# Computed distance to the site's neighbours and change in volume per atom for point defects in crystals that contain nitrogen

The distance to the site's neighbours and change in volume per atom of 8 point defects in crystals that contain nitrogen are given below. Each value is a calculated result. The calculations used PET-OMat-S+D3(BJ) in UPET.

| crystal | crystal structure | defect | mean distance to neighbours (Å) | change in volume (%) |
|---|---|---|---|---|
| TaNO | P2_1/c | Se-doped, cell of 24 atoms | 2.4331 | 6.4 |
| SiGe2Sn3N8 | Pm | 6.25% S | 2.3080 | 4.9 |
| Si5GeN8 | I-4 | In-doped, cell of 28 atoms | 2.0931 | 4.7 |
| Ga3AlN4 | Cmmm | 6.25% C | 2.0822 | 0.7 |
| SiGeN2O | P2_1 | 25% F | 2.0392 | 4.2 |
| GaAlN2 | C222 | Zn-doped, −1.5% biaxial strain in the (110) plane, cell of 32 atoms | 2.0081 | 0.9 |
| AlN | wurtzite | 4.17% C | 1.9070 | 1.0 |
| Si3Ge3N8 | P-6 | C-doped, cell of 28 atoms | 1.8830 | 1.0 |

The distance to the site's neighbours mostly grows with the change in volume per atom. A few crystals may break this pattern. Compare AlN with 4.17% C with Ga3AlN4 with 6.25% C. The change in volume per atom is larger for AlN with 4.17% C, at 1.0 % against 0.7 %. The distance to the site's neighbours of AlN with 4.17% C, 1.9070 Å, is nevertheless smaller than that of Ga3AlN4 with 6.25% C, 2.0822 Å. 3 crystals contain aluminium. Their mean change in volume per atom is 0.9 %. The mean for the others is 4.2 %.